**Table of density of states near the Fermi level and Fermi velocity for crystals that contain palladium**

For 11 crystals that contain palladium, the density of states near the Fermi level and Fermi velocity below were calculated with AM05 in VASP 6.6.1. Before these calculations, each structure was relaxed with PBEsol. The mean atomic mass is not a calculated result but follows from the formula.

```
crystal           DOS within 0.2 eV of the Fermi level (states/eV per atom)  mean atomic mass (u)  mean Fermi velocity (×10⁵ m/s)
PdPt3 (Cmmm)                                                          1.824                172.91                            3.28
AuPd (R-3m)                                                           0.647                151.69                            5.17
Mn2PdPt (F-43m)                                                       1.114                102.84                            2.99
PdPtSiGe (P4mm)                                                       0.182                100.55                            8.05
PdSe (NiAs type)                                                      0.461                 92.70                            4.86
CoPd (CsCl type)                                                      1.671                 82.68                            2.35
CoNiPd2 (P3m1)                                                        1.250                 82.62                            2.81
FeCoNiPd (P2/m)                                                       0.947                 69.97                            3.14
CoPdSiGe (P4mm)                                                       0.542                 66.52                            3.29
NiPdSiGe (Pmm2)                                                       0.295                 66.46                            6.48
SrPdO2 (P4/mmm)                                                       0.530                 56.51                            2.54
```

The density of states near the Fermi level ranges from 0.182 states/eV per atom for PdPtSiGe to 1.824 states/eV per atom for PdPt3. The density of states near the Fermi level tends to be lower where the Fermi velocity is higher. Compare PdPt3 and SrPdO2: the Fermi velocity is 3.28 ×10⁵ m/s against 2.54 ×10⁵ m/s, the density of states near the Fermi level 1.824 states/eV per atom against 0.530 states/eV per atom, so PdPt3 combines a higher Fermi velocity with a density of states near the Fermi level that is higher.

Whether every crystal listed can be made is not settled by these calculations. Some are known only on paper.